**Computed distance to the site's neighbours and change in volume per atom for point defects in crystals that contain silver**

For 10 point defects in crystals that contain silver, the distance to the site's neighbours and change in volume per atom were calculated with HSEsol using the unnamed plane-wave code and are given below.

| crystal | crystal structure | defect | mean distance to neighbours (Å) | change in volume (%) |
|---|---|---|---|---|
| Ag | fcc | Nb-doped, cell of 27 atoms | 2.874 | 0.3 |
| Ga2Ag2TeS3 | C2 | Pb-doped, cell of 32 atoms | 2.716 | 2.9 |
| Mg2AlAgS4 | I-42m | Ca-doped, cell of 64 atoms | 2.649 | 1.0 |
| BaAg2Ge2 | I4/mmm | 25% Ga | 2.668 | 0.6 |
| Ag2HgSiS4 | I-42m | Ga-doped, cell of 32 atoms | 2.463 | -0.5 |
| Ag3Au | I4/mmm | Hg-doped, cell of 32 atoms | 2.906 | 0.6 |
| In2Ag | I4/mcm | Cd-doped, cell of 24 atoms | 2.967 | 1.3 |
| Ca2In8Ag | P4/mmm | Ge-doped, cell of 44 atoms | 3.242 | -0.5 |
| Ag2HgSnTe2Se2 | Fmm2 | Bi-doped, cell of 32 atoms | 2.902 | 1.5 |
| Al7AgPt5Ru2 | Cm | Ge-doped, cell of 45 atoms | 2.822 | 0.0 |

Among these crystals, the distance to the site's neighbours is largest for Ge-doped Ca2In8Ag, at 3.242 Å, and smallest for Ga-doped Ag2HgSiS4, at 2.463 Å. A plot of the distance to the site's neighbours against the change in volume per atom would show no clear trend for this set.